We calculated the distance to the site's neighbours and change in volume per atom of 7 point defects in crystals that contain zirconium with PET-MAD-S 1.6 in UPET 0.3.1, and the table collects the results.

| crystal | crystal structure | defect | mean distance to neighbours (Å) | change in volume (%) |
|---|---|---|---|---|
| Zr5SiSb3 | P6_3/mcm | 16.7% Sn | 3.2154 | 0.1 |
| Zr2AlN | P6_3/mmc | 25% Ge | 3.0388 | -0.5 |
| ZrGa3 | I4/mmm | 6.67% Al | 2.8994 | -0.1 |
| ZrTiCu2 | Cm | 25% Ag | 2.7615 | -0.1 |
| Zr2HfN3 | P-3m1 | 25% Nb | 2.2407 | -2.1 |
| ZrTiN2 | C2/m | 12.5% Nb | 2.2379 | -0.9 |
| ZrTi2N3 | I4/mmm | Sn-doped, cell of 30 atoms | 2.2206 | 1.8 |

The largest change in volume per atom belongs to Sn-doped ZrTi2N3, at 1.8 %. The smallest belongs to Zr2HfN3 with 25% Nb, at -2.1 %. The distance to the site's neighbours does not follow the change in volume per atom in any clear way here.